# Table of effective hole mass, elastic constant C44 and effective electron mass for crystals of space group P-6m2

Below are effective hole mass, elastic constant C44 and effective electron mass for 8 crystals of space group P-6m2. Every value comes from PBE+D3(BJ) calculations done in the unnamed code.

```
crystal,hole mass (mₑ),C44 (GPa),electron mass (mₑ)
B4PN3,0.07,6.88,0.07
In2SeS,0.17,9.02,0.10
Al2TeSe,0.33,8.74,0.45
Al2SeS,0.52,8.54,0.50
WSeS,0.80,22.62,0.56
WMo3S8,0.72,20.79,0.59
MoSeS,0.79,21.77,0.64
WMoTe2Se2,0.59,27.10,0.69
```

The highest elastic constant C44 in the table belongs to WMoTe2Se2 (27.10 GPa), the lowest elastic constant C44 to B4PN3 (6.88 GPa). As a rule, though with exceptions, the elastic constant C44 is higher in crystals whose effective electron mass is larger. An exception is Al2SeS against In2SeS. Its effective electron mass is larger (0.50 mₑ against 0.10 mₑ), yet its elastic constant C44 is lower (8.54 GPa against 9.02 GPa). The 3 crystals that contain tungsten have a mean elastic constant C44 of 23.50 GPa, against 10.99 GPa for the rest.